For 12 films with (11-20) faces, the ionisation energy and minimum direct gap were calculated with PBE+D3(BJ). The calculations were run in CP2K 2026.2, and the results are collected in the table below. Structural relaxation preceded these calculations and was done with PBE.

| crystal | crystal structure | film | ionisation energy (eV) | minimum direct gap (eV) |
|---|---|---|---|---|
| K2Ge2CS(11-20) | P3m1 | 7.0 Å | 1.66 | 0.4 |
| Si3C(11-20) | P3m1 | 6.8 Å | 4.85 | 0.6 |
| GaIn2SbAs2(11-20) | P3m1 | 6.6 Å | 4.79 | 0.7 |
| Al3In2Sb4As(11-20) | R3m | 8.9 Å | 4.83 | 1.2 |
| In2BSb2P(11-20) | P3m1 | 4.2 Å | 5.01 | 1.3 |
| AlInAsP(11-20) | R3m | 8.2 Å | 5.32 | 1.5 |
| Ga2SbAs(11-20) | R3m | 4.2 Å | 5.03 | 1.5 |
| AlIn2As3(11-20) | P3m1 | 4.3 Å | 5.19 | 1.9 |
| MgZnO2(11-20) | P3m1 | 9.9 Å | 5.75 | 2.1 |
| AlGaO3(11-20) | R-3 | 9.9 Å | 7.17 | 2.1 |
| LiAlO2(11-20) | R-3m | 4.2 Å | 5.24 | 2.5 |
| BaMgC2O6(11-20) | R-3m | 10.2 Å | 6.42 | 3.9 |

The table shows a tendency for the ionisation energy to grow as the minimum direct gap grows. The tendency does not hold for AlIn2As3(11-20) and AlInAsP(11-20): AlIn2As3(11-20) has the larger minimum direct gap, 1.9 eV against 1.5 eV, but a lower ionisation energy, 5.19 eV against 5.32 eV.

The minimum direct gap ranges from 0.4 eV for K2Ge2CS(11-20) to 3.9 eV for BaMgC2O6(11-20). Among the 4 entries that contain oxygen, the mean minimum direct gap is 2.6 eV. Among the other entries, it is 1.1 eV.